# Longitudinal speed of sound, elastic constant C12, Debye temperature and elastic constant C44 for crystals of space group P-62m

SevenNet calculations with SevenNet-l3i5 gave the longitudinal speed of sound, elastic constant C12, Debye temperature and elastic constant C44 of the 14 crystals of space group P-62m tabulated below.

```
crystal      longitudinal speed of sound (km/s)  C12 (GPa)  elastic Debye temperature (K)  C44 (GPa)
Ti4P2C                                    7.479      105.0                          570.7      106.9
ZrFeP                                     6.684      170.5                          427.6      105.5
Mg6Si2B                                   6.640       46.0                          441.9       27.2
Ti3Co3Si2Ge                               6.247      107.8                          460.6       82.7
Ta5VN6                                    6.110      303.2                          453.8      153.5
FeRhSi                                    5.427      158.9                          345.1       64.8
FeRhGe                                    5.097      154.2                          299.6       58.5
Ta6Si2B                                   4.969      170.2                          344.8      107.0
Zr3Al3PdRh2                               4.907      145.0                          237.5       30.4
La3TiO6                                   4.870       71.2                          237.7        9.1
Mg4AsCl5                                  4.861       39.1                          263.9       17.3
Sc6GaTe2                                  4.662       65.3                          264.4       30.8
Zr3Al3PdIr2                               4.618      154.5                          222.1       31.8
Zr6In2Ni                                  4.207       83.9                          219.4       31.2
```

Ti4P2C has the highest Debye temperature in the table (570.7 K), Zr6In2Ni the lowest Debye temperature (219.4 K). Where the Debye temperature is higher, the longitudinal speed of sound is mostly higher as well.

Against this, Sc6GaTe2 has a higher Debye temperature than Zr3Al3PdRh2 (264.4 K against 237.5 K) but a lower longitudinal speed of sound (4.662 km/s against 4.907 km/s). Averaged over the 3 crystals that contain titanium, the Debye temperature is 423.0 K. Over the others it is 320.0 K.